# Crystals of space group C2/m that contain nickel: densities of states near the Fermi level

For 6 crystals of space group C2/m that contain nickel we calculated the densities of states near the Fermi level with LDA, using GPAW, and the results are collected in the following table. The calculations start from structures that had already been relaxed with r2SCAN. The mean atomic mass simply follows from each formula and does not come from the calculations.

```
crystal    mean atomic mass (u)  DOS within 0.2 eV of the Fermi level (states/eV per atom)
Al5Ni                        32                                                       0.38
Al2Ni                        38                                                       0.42
AlNi                         43                                                       0.51
Ni3Sn2Sb2                    94                                                       0.42
In2Ni3Bi2                   118                                                       0.52
Ni3Sn2Bi2                   119                                                       0.47
```

Crystals with a higher density of states near the Fermi level mostly have a higher mean atomic mass as well. AlNi and Ni3Sn2Sb2 go against this. Although AlNi has the higher density of states near the Fermi level of the two, 0.51 states/eV per atom against 0.42 states/eV per atom, its mean atomic mass is lower, 43 u against 94 u. The density of states near the Fermi level spans from 0.38 states/eV per atom for Al5Ni to 0.52 states/eV per atom for In2Ni3Bi2.